The following table contains calculated values of Fermi velocity and density of states near the Fermi level for 17 crystals that contain lithium. The calculations were carried out in FLEUR with PBEsol. The crystal structures used here had been relaxed beforehand with a different method, PBE. It should be kept in mind that the mean atomic mass follows from the formula and is not a result of the calculations.

```
crystal	mean Fermi velocity (×10⁵ m/s)	DOS within 0.2 eV of the Fermi level (states/eV per atom)	mean atomic mass (u)
LiErHg2 (Heusler)	1.01	4.582	144
LiSmHg2 (Heusler)	1.45	2.755	140
LiNdHg2 (Heusler)	1.74	2.263	138
LiZnPt2 (P4/mmm)	7.99	0.249	116
LiIn2Ru (Heusler)	6.33	0.508	84
LiZn2Au (Heusler)	12.45	0.259	84
Li2PtSb (F-43m)	8.08	0.314	83
Li2InPt (F-43m)	8.56	0.364	81
NaLiHg (P-6m2)	6.93	0.511	77
LiAg2 (P-3m1)	10.91	0.288	74
Li2LaIn (Heusler)	3.70	0.291	67
Li2MgBi (P4/mmm)	8.27	0.252	62
Li2AgSn (F-43m)	9.90	0.273	60
LiCd (Fd-3m)	10.09	0.342	60
LiAg (CsCl type)	8.91	0.291	57
Li2AlPd (F-43m)	8.34	0.376	37
LiAl2Co (Heusler)	5.20	0.554	30
```

- As a rule, crystals with a higher density of states near the Fermi level are seen to have a lower Fermi velocity, although there are exceptions.
- An exception to this tendency is formed by LiCd and LiZnPt2. The density of states near the Fermi level of LiCd is higher (0.342 states/eV per atom against 0.249 states/eV per atom), yet its Fermi velocity (10.09 ×10⁵ m/s) is higher than that of LiZnPt2 (7.99 ×10⁵ m/s).
- A further exception is found for Li2AlPd and Li2LaIn. The higher density of states near the Fermi level is held by Li2AlPd (0.376 states/eV per atom against 0.291 states/eV per atom), yet its Fermi velocity is higher: 8.34 ×10⁵ m/s compared with 3.70 ×10⁵ m/s for Li2LaIn.
- The lowest Fermi velocity in this set, 1.01 ×10⁵ m/s, belongs to LiErHg2, and the highest Fermi velocity, 12.45 ×10⁵ m/s, belongs to LiZn2Au.
- The density of states near the Fermi level of LiAg2 (0.288 states/eV per atom) is close to that of Li2LaIn (0.291 states/eV per atom). Their Fermi velocity, however, differs clearly, with 10.91 ×10⁵ m/s for LiAg2 against 3.70 ×10⁵ m/s for Li2LaIn.
- When the mean Fermi velocity is taken separately, 2.78 ×10⁵ m/s is obtained for the 4 crystals that contain mercury and 8.36 ×10⁵ m/s for the others.